### Films with (11-20) faces that contain carbon: ionisation energy, minimum direct gap and surface energy

This table holds calculated ionisation energy, minimum direct gap and surface energy for 18 films with (11-20) faces that contain carbon. The method was PBE, and the program was Quantum ESPRESSO 7.5.

```
crystal,crystal structure,film,ionisation energy (eV),minimum direct gap (eV),surface energy (J/m²)
CaBe2CS(11-20),P3m1,6.9 Å,3.499,1.976,0.56
LiBC(11-20),P6_3/mmc,8.2 Å,4.581,1.244,2.73
Cs2PdC2(11-20),P-3m1,5.7 Å,1.553,1.202,0.14
Li3LaSeC(11-20),P3m1,10.1 Å,2.929,1.189,0.60
SiC(11-20),P-6m2,10.8 Å,5.059,1.181,1.75
K2PdC2(11-20),P-3m1,5.2 Å,1.714,1.042,0.26
TiSiC2(11-20),P3m1,6.4 Å,4.509,0.910,1.94
ZrSiC2(11-20),R3m,9.9 Å,3.606,0.885,1.15
HfSiC2(11-20),R3m,6.6 Å,3.768,0.846,1.47
TiSi3C4(11-20),P3m1,7.8 Å,4.685,0.820,2.16
Sc2SeC(11-20),R3m,9.5 Å,3.781,0.816,0.62
BaCd2TeC(11-20),P3m1,4.4 Å,3.400,0.793,0.34
Ge3C(11-20),R3m,3.7 Å,4.566,0.704,0.39
SiC3(11-20),R3m,4.3 Å,4.676,0.514,1.62
SiPbC2(11-20),P6_3mc,6.8 Å,3.695,0.481,0.16
In2CS(11-20),R3m,5.8 Å,4.754,0.418,0.80
VTlC2(11-20),R3m,3.5 Å,4.069,0.411,1.17
Si3C(11-20),P3m1,3.4 Å,4.603,0.168,0.54
```

- Top of the range in surface energy: LiBC(11-20), 2.73 J/m². Bottom: Cs2PdC2(11-20), 0.14 J/m².
- A higher ionisation energy usually goes with a higher surface energy in this table.
- Compare Ge3C(11-20) and ZrSiC2(11-20). Ge3C(11-20) has the higher ionisation energy, 4.566 eV against 3.606 eV. Its surface energy, 0.39 J/m², is still lower than the 1.15 J/m² of ZrSiC2(11-20).
- The ionisation energy hardly separates SiC3(11-20) (4.676 eV) from Si3C(11-20) (4.603 eV). The surface energy does, at 1.62 J/m² and 0.54 J/m².